The table below lists the effective hole mass and band gap of 6 crystals that contain aluminium. All values were calculated with RPBE in VASP. The atomic positions and cell shapes were taken from an earlier relaxation with PBEsol.

```
crystal      structure  hole mass (mₑ)  band gap (eV)
Al6Sb3AsP2        Pmm2             0.3          0.935
Y2ScAlIn4N8       P3m1             0.6          0.950
YAlN2             P3m1             1.8          2.059
AlBiO3             R3c             1.6          2.974
CsAlSiO4          Pnc2             4.9          4.076
Al4SiO8           C2/m             4.5          4.680
```

Among these crystals, Al6Sb3AsP2 had the smallest band gap (0.935 eV) and Al4SiO8 the largest (4.680 eV). On the whole, the band gap increased with the effective hole mass, so that crystals with a larger effective hole mass mostly had a larger band gap. This did not hold for YAlN2 and AlBiO3. The effective hole mass of YAlN2, 1.8 mₑ, exceeded that of AlBiO3, 1.6 mₑ, but the band gap of YAlN2 was smaller, at 2.059 eV against 2.974 eV. Averaged over the 3 crystals that contain oxygen, the band gap was 3.910 eV, compared with 1.315 eV for the remaining crystals.

Band gaps from RPBE tend to be smaller than those found by measurement.